The table holds calculated distance to the site's neighbours and change in volume per atom. It covers 11 point defects in crystals that contain sulfur. The method is rev-vdW-DF2, and the program is VASP.

| crystal | crystal structure | defect | mean distance to neighbours (Å) | change in volume (%) |
|---|---|---|---|---|
| HgS | P3_221 | 16.7% Al | 2.51 | -10.3 |
| GaS | R-3m | 12.5% C | 1.99 | -4.3 |
| W2TeSe2S | P3m1 | 25% P | 2.40 | -1.8 |
| Zr2Se3S | P3m1 | P-doped, cell of 24 atoms | 2.57 | -1.7 |
| ZrHf3Se5S3 | Cm | Cl-doped, cell of 24 atoms | 2.66 | -1.0 |
| WMoTe2S2 | P-6m2 | 12.5% I | 2.74 | -0.3 |
| Mo2Te3S | P3m1 | 12.5% Fe | 2.53 | -0.2 |
| In4Se3S | P3m1 | 8.33% Br | 2.89 | 0.6 |
| TaWS4 | P-6m2 | Br-doped, cell of 24 atoms | 2.67 | 1.4 |
| MnPS3 | C2/m | Cd-doped, cell of 30 atoms | 2.71 | 2.0 |
| ZrSn3S8 | C2/m | 12.5% Sb | 2.90 | 7.5 |

A larger change in volume per atom tends to go with a larger distance to the site's neighbours. Compare Mo2Te3S with 12.5% Fe with Cl-doped ZrHf3Se5S3. The change in volume per atom of Mo2Te3S with 12.5% Fe, -0.2 %, is larger than the -1.0 % of Cl-doped ZrHf3Se5S3. The distance to the site's neighbours of Mo2Te3S with 12.5% Fe, 2.53 Å, is smaller than the 2.66 Å of Cl-doped ZrHf3Se5S3. This goes against the tendency. The tendency also fails for Br-doped TaWS4 and WMoTe2S2 with 12.5% I. Br-doped TaWS4 has the larger change in volume per atom of the two, with 1.4 % compared to -0.3 %. Its distance to the site's neighbours of 2.67 Å is nevertheless smaller than the 2.74 Å of WMoTe2S2 with 12.5% I.